For each of 11 crystals that contain gallium, we calculated the effective electron mass, volume per atom and effective hole mass with rev-vdW-DF2, using VASP 6.6.1.

| crystal | electron mass (mₑ) | volume per atom (Å³) | hole mass (mₑ) |
|---|---|---|---|
| Ga7InSe8 (Cm) | 0.1 | 25.48 | 0.17 |
| GaIn3Se3S (Cm) | 0.1 | 27.77 | 0.20 |
| Ga5In3Se6S2 (P3m1) | 0.1 | 25.99 | 0.20 |
| GaIn3S4 (P3m1) | 0.1 | 25.33 | 0.25 |
| Ga8Te2Se3S3 (Cm) | 0.1 | 25.29 | 0.28 |
| GaB3P2N2 (R3m) | 0.5 | 10.33 | 0.41 |
| GaB3P2N2 (Cm) | 0.4 | 10.30 | 0.41 |
| KNaAlGaTe4 (I222) | 0.3 | 30.21 | 0.54 |
| GaAsP2S6 (P2_1) | 0.9 | 22.17 | 0.67 |
| ScGa2BN4 (P3m1) | 0.6 | 10.04 | 0.71 |
| GaB2N3 (Amm2) | 0.6 | 10.30 | 2.01 |

Of all the crystals in the table, KNaAlGaTe4 has the largest volume per atom (30.21 Å³) and ScGa2BN4 has the smallest volume per atom (10.04 Å³). There is a general trend for the effective electron mass to fall as the volume per atom rises, although it does not hold for every crystal. Compare KNaAlGaTe4 and Ga7InSe8. The volume per atom of KNaAlGaTe4 (30.21 Å³) is larger than that of Ga7InSe8 (25.48 Å³), but the effective electron mass of KNaAlGaTe4 (0.3 mₑ) is larger than that of Ga7InSe8 (0.1 mₑ). If we split the table into crystals that contain boron and those that do not, the 4 in the first group have a mean volume per atom of 10.24 Å³ and the rest a mean of 26.03 Å³.